**Table of band gap, effective electron mass and effective hole mass for a set of crystals that contain oxygen**

Using Quantum ESPRESSO with PBEsol, we computed the band gap, effective electron mass and effective hole mass for a set of 7 crystals that contain oxygen, listed in the table that follows.

```
crystal    structure  band gap (eV)  electron mass (mₑ)  hole mass (mₑ)
HfSiO4            P2            4.8               0.580            2.31
MgHgO2          R-3m            1.9               0.411            1.30
YTaO4           P2_1            3.1               1.396            1.88
MgTa2O6     P4_2/mnm            2.9               1.661            1.96
Sc2GaInO6      P-3m1            2.2               0.290            0.69
TiRuO3           R3c            0.3               1.066            0.60
ScTaO4          Pnc2            3.6               1.378            2.47
```

Sorting the table by effective hole mass shows that the band gap mostly increases along with it, in the sense that a larger effective hole mass tends to go with a larger band gap. Not every crystal fits, though. MgHgO2 has an effective hole mass of 1.30 mₑ against 0.69 mₑ for Sc2GaInO6, but its band gap, at 1.9 eV, is smaller than the 2.2 eV of Sc2GaInO6. HfSiO4 stands out with the largest band gap in the table (4.8 eV), and TiRuO3 has the smallest band gap (0.3 eV).